The table below gives the calculated distance to the site's neighbours and change in volume per atom of 10 point defects in crystals that contain barium, obtained with PET-OMat-S in UPET 0.3.1.

```
crystal	crystal structure	defect	mean distance to neighbours (Å)	change in volume (%)
BaH2	Pnma	Sr-doped, cell of 24 atoms	2.70	-2.6
Ba3SrTa2O9	P6_3/m	F-doped, cell of 30 atoms	2.49	0.0
Ba2SiO4	Pnma	La-doped, cell of 28 atoms	2.36	0.0
BaCu	P6_3/mmc	6.25% Pd	2.64	1.2
BaHfGe2Cl	Cc	25% Sn	2.89	4.3
BaSi6N8	Imm2	6.25% C	1.80	1.3
BaSn2PbO6	I-42m	Ta-doped, cell of 30 atoms	2.02	0.2
BaF2	fluorite	12.5% Cs	2.96	4.2
Ba2ZrHfO6	P4/mmm	Na-doped, cell of 30 atoms	3.01	-0.8
BaTiB2O6	R-3	Sb-doped, cell of 40 atoms	2.01	1.7
```

The distance to the site's neighbours ranges from 1.80 Å for BaSi6N8 with 6.25% C to 3.01 Å for Na-doped Ba2ZrHfO6. The change in volume per atom and the distance to the site's neighbours do not appear to be related here in any clear way.